# Results for crystals that contain magnesium: minimum direct gaps

Calculated with HSE06+D3(BJ) in VASP, the minimum direct gaps of 12 crystals that contain magnesium are collected in the table below. Relaxation of the structures had been done with PBE in advance. The column for mean atomic mass is derived from the formula alone.

| crystal | structure | minimum direct gap (eV) | mean atomic mass (u) |
|---|---|---|---|
| Mg2SiO4 | spinel | 6.624 | 20.1 |
| MgO | rock salt | 6.152 | 20.2 |
| Mg3ZnO4 | C2/m | 5.242 | 25.3 |
| MgCuF3 | P2/m | 4.350 | 29.0 |
| CaMgH4 | P2_1/m | 4.196 | 11.4 |
| Mg2SiSnN4 | I-4 | 3.569 | 31.4 |
| MgSe | rock salt | 3.383 | 51.6 |
| MgZn3O4 | Cm | 2.941 | 35.6 |
| MgPbO2 | P4/nmm | 2.888 | 65.9 |
| MgZn3Se2S2 | Pm | 2.708 | 55.3 |
| MgSn5O6 | Cm | 2.375 | 59.5 |
| BaMg2Sb2 | P-3m1 | 2.103 | 85.9 |

The table shows a tendency for a higher mean atomic mass to go along with a smaller minimum direct gap. MgO and CaMgH4 go against this tendency. The mean atomic mass of MgO is higher (20.2 u against 11.4 u), but its minimum direct gap is larger (6.152 eV against 4.196 eV).